# Transverse speed of sound, formation energy and minimum direct gap of crystals that contain hafnium

Below are 9 crystals that contain hafnium with their transverse speed of sound, formation energy and minimum direct gap. The values come from calculations with PBE, run in CP2K.

```
crystal                     transverse speed of sound (km/s)  formation energy (eV/atom)  minimum direct gap (eV)
HfZn2GeO6 (R3)                                         3.518                      -2.050                    2.809
HfGeO3 (cubic perovskite)                              3.280                      -2.236                    1.902
Lu2Hf2O7 (Fd-3m)                                       3.183                      -3.552                    3.088
HfZnO3 (R3c)                                           3.145                      -2.675                    3.433
HfPbO3 (cubic perovskite)                              3.000                      -2.599                    2.440
SrHfS3 (cubic perovskite)                              2.894                      -1.773                    1.275
HfNiGe (half-Heusler)                                  2.847                      -0.743                    1.278
SrHfSe3 (cubic perovskite)                             2.291                      -1.462                    0.909
HfPtGe (half-Heusler)                                  2.254                      -0.991                    1.107
```

The transverse speed of sound is highest for HfZn2GeO6 (3.518 km/s) and lowest for HfPtGe (2.254 km/s). The transverse speed of sound and the minimum direct gap tend to rise together. A higher transverse speed of sound mostly goes with a larger minimum direct gap. Compare HfZn2GeO6 and HfZnO3. HfZn2GeO6 has a higher transverse speed of sound, 3.518 km/s against 3.145 km/s. Yet its minimum direct gap is smaller, 2.809 eV against 3.433 eV.